# Films that contain titanium: surface energy, minimum direct gap and electron affinity

Calculated with r2SCAN in the unnamed code, the surface energy, minimum direct gap and electron affinity of 11 films that contain titanium are collected in the table below.

| crystal | crystal structure | film | surface energy (J/m²) | minimum direct gap (eV) | electron affinity (eV) |
|---|---|---|---|---|---|
| Sr2TiO4(100) | I4/mmm | 3.9 Å | 0.946 | 3.52 | 0.917 |
| MgTiO3(0001) | R-3 | 14.0 Å | 2.127 | 2.92 | 1.626 |
| Sr2ZrTiO6(100) | I4/m | 8.4 Å | 1.231 | 3.36 | 2.900 |
| ThTi2O6(010) | C2/m | 5.7 Å | 1.122 | 3.37 | 2.915 |
| TiZnO3(0001) | R-3 | 18.4 Å | 0.729 | 3.56 | 3.063 |
| Li2TiF6(001) | P4_2/mnm | 4.5 Å | 0.344 | 5.36 | 3.642 |
| ZrTiO4(001) | P2/c | 12.7 Å | 1.167 | 2.70 | 3.653 |
| TiSiO4(100) | Cmmm | 6.3 Å | 0.606 | 3.89 | 4.526 |
| TiO2(001) | I4_1/amd | 9.7 Å | 1.288 | 2.17 | 4.642 |
| TiWO5(100) | Pmn2_1 | 5.7 Å | 0.731 | 2.65 | 5.255 |
| TiGeO4(010) | Cmmm | 9.6 Å | 1.274 | 1.19 | 6.575 |

- Of all entries, MgTiO3(0001) shows the highest surface energy and Li2TiF6(001) the lowest, with 2.127 J/m² and 0.344 J/m² respectively.
- Where the minimum direct gap is larger, the surface energy is usually lower.
- Compare Sr2ZrTiO6(100) and TiWO5(100). Although the minimum direct gap of Sr2ZrTiO6(100) is larger (3.36 eV against 2.65 eV), its surface energy (1.231 J/m²) is higher than the 0.731 J/m² of TiWO5(100).